# Values of change in volume per atom, substitution energy and distance to the site's neighbours in point defects in crystals that contain oxygen

For 16 point defects in crystals that contain oxygen I have put together the change in volume per atom, substitution energy and distance to the site's neighbours below. None of these numbers are measured. They come from PET-OMAD-S calculations run in UPET.

```
crystal	crystal structure	defect	change in volume (%)	substitution energy (eV)	mean distance to neighbours (Å)
CaCu2O3	Pmmn	Ag-doped, cell of 48 atoms	0.9	1.065	2.170
TiO2	P4_2/mnm	Nb-doped, cell of 24 atoms	1.8	1.334	1.984
MgZnO2	Ama2	Al-doped, cell of 32 atoms	-0.2	-2.557	1.804
BaZnSO	Cmcm	Sr-doped, cell of 32 atoms	-1.2	0.061	2.690
Li2PtOsO6	R-3	Nb-doped, cell of 40 atoms	1.1	-5.483	1.958
BaLaCuBO5	P4bm	In-doped, cell of 36 atoms	2.7	-1.244	2.086
WO3	P4/ncc	Nb-doped, cell of 32 atoms	1.0	-0.166	1.981
NaLiTa2O6	R3	Pb-doped, cell of 40 atoms	2.7	2.698	2.543
NaLiTaNbO6	R3	Pb-doped, cell of 40 atoms	2.7	2.592	2.527
ScTaPb2O6	Amm2	Bi-doped, cell of 30 atoms	-0.6	0.871	2.280
WMoO6	P4/nmm	V-doped, cell of 32 atoms	-1.0	0.645	1.837
GeO2	P4_2/mnm	Se-doped, cell of 48 atoms	1.5	4.510	1.997
PbO2	Pnma	Al-doped, cell of 24 atoms	-2.8	-3.080	2.103
SnPb3O6	R-3	As-doped, cell of 40 atoms	-1.2	1.502	1.907
CaSc2O4	Cmcm	Y-doped, cell of 42 atoms	-0.3	-0.870	2.325
RuBiO3	R3c	Mg-doped, cell of 30 atoms	-1.4	-2.590	2.192
```

Of the crystals in the table, Sr-doped BaZnSO has the largest distance to the site's neighbours (2.690 Å) and Al-doped MgZnO2 the smallest distance to the site's neighbours (1.804 Å). In this table the distance to the site's neighbours and the substitution energy show no clear relation to each other. With a distance to the site's neighbours of 1.958 Å, Nb-doped Li2PtOsO6 is very close to Nb-doped WO3 at 1.981 Å. Even so, the substitution energy of Nb-doped Li2PtOsO6 is -5.483 eV, clearly apart from the -0.166 eV of Nb-doped WO3. Averaged over the 3 crystals that contain tantalum, the distance to the site's neighbours is 2.450 Å. For the remaining crystals the mean is 2.080 Å. The defects are neutral, and their energies refer to atoms exchanged with the pure elements.